# Change in volume per atom and maximum atomic spin moment of point defects in crystals that contain sulfur, as calculated

Let's start with the table. It holds the change in volume per atom and maximum atomic spin moment of 6 point defects in crystals that contain sulfur, all computed with PBE+D3(BJ) in VASP.

| crystal | crystal structure | defect | change in volume (%) | max. spin moment of an atom (μB) |
|---|---|---|---|---|
| ZrMoTeS3 | P3m1 | V-doped, cell of 24 atoms | -1.966 | 1.6 |
| SnS2 | P6_3mc | N-doped, cell of 24 atoms | -1.796 | 0.5 |
| CuBiSCl2 | Cmcm | 25% Zr | -2.285 | 0.5 |
| Sb2SeSI2 | P2_1/m | 12.5% Te | -0.931 | 0.3 |
| WSeS | P-6m2 | Bi-doped, cell of 36 atoms | 2.255 | 0.2 |
| VMoSe2S2 | P-6m2 | 12.5% Cl | 0.783 | 0.0 |

The change in volume per atom spans from -2.285 % for CuBiSCl2 with 25% Zr up to 2.255 % for Bi-doped WSeS. If you sort by maximum atomic spin moment, the change in volume per atom tends to drop as you go along. It is a tendency, not a strict rule.

Not every pair fits. For V-doped ZrMoTeS3 the maximum atomic spin moment is 1.6 μB and for CuBiSCl2 with 25% Zr it is 0.5 μB, so V-doped ZrMoTeS3 is ahead there. Its change in volume per atom, however, is larger: -1.966 % for V-doped ZrMoTeS3, -2.285 % for CuBiSCl2 with 25% Zr. A quick split helps here: the 3 crystals that contain selenium come to 0.702 % in mean change in volume per atom, the others to -2.016 %.